# Calculated minimum direct gaps for crystals that contain scandium

Values of minimum direct gaps for 13 crystals that contain scandium are given below. They were computed with Quantum ESPRESSO using rVV10. Input structures: relaxed with PBE. The column for mean atomic mass is computed from the formula alone.

| crystal | structure | mean atomic mass (u) | minimum direct gap (eV) |
|---|---|---|---|
| Sc2AlN3 | Immm | 26.5 | 1.7 |
| Sc2GaN3 | Immm | 33.6 | 1.7 |
| Sc7InN8 | C2/m | 33.8 | 0.5 |
| YScO3 | P3m1 | 36.4 | 3.9 |
| Sc4InN5 | Immm | 36.5 | 0.8 |
| Sc2InN3 | Immm | 41.1 | 1.6 |
| Sc2GaInN4 | Cmmm | 41.3 | 0.4 |
| Sc3In2N5 | I4/mmm | 43.5 | 0.6 |
| YSc2InN4 | Cmmm | 43.7 | 0.8 |
| LaScO3 | P3m1 | 46.4 | 3.6 |
| LuScO3 | P3m1 | 53.6 | 4.0 |
| ScBiO3 | P3m1 | 60.4 | 1.3 |
| ScNbPb2O6 | Amm2 | 64.8 | 2.8 |

The values of mean atomic mass give no clear indication of minimum direct gap here. Similar mean atomic mass does not imply similar minimum direct gap: YScO3 has 36.4 u and 3.9 eV, Sc4InN5 has 36.5 u and 0.8 eV. Mean minimum direct gap: 3.1 eV for the 5 crystals that contain oxygen, 1.0 eV for the rest. Of all entries, LuScO3 has the largest minimum direct gap, at 4.0 eV, and Sc2GaInN4 the smallest, at 0.4 eV.